## A comparison of formation energy and mean nearest-neighbour distance across crystals of three elements

Calculations with PET-OMat-S, performed in UPET 0.3.1, provide the formation energy and mean nearest-neighbour distance of the 6 crystals of three elements gathered in the following table. The mean atomic mass simply reflects the formula of each crystal and is not a calculated result.

| crystal | formation energy (eV/atom) | mean nearest-neighbour distance (Å) | mean atomic mass (u) |
|---|---|---|---|
| KSnI3 (cubic perovskite) | −0.9647 | 3.39 | 108 |
| TaAl2Pt (Pmc2_1) | −0.4565 | 2.74 | 107 |
| Sm3InN (Pm-3m) | −0.9577 | 2.68 | 116 |
| FeCo3Ni (Cm) | 0.0079 | 2.48 | 58 |
| Sc3GaN4 (P2_1/m) | −1.4627 | 2.20 | 33 |
| HfMoN (P3m1) | −0.8289 | 2.17 | 96 |

Knowing the formation energy of a crystal in this set says little about its mean nearest-neighbour distance. A similar formation energy does not guarantee a similar mean nearest-neighbour distance. For KSnI3 and Sm3InN, the formation energies are −0.9647 eV/atom and −0.9577 eV/atom, while the mean nearest-neighbour distances are 3.39 Å and 2.68 Å.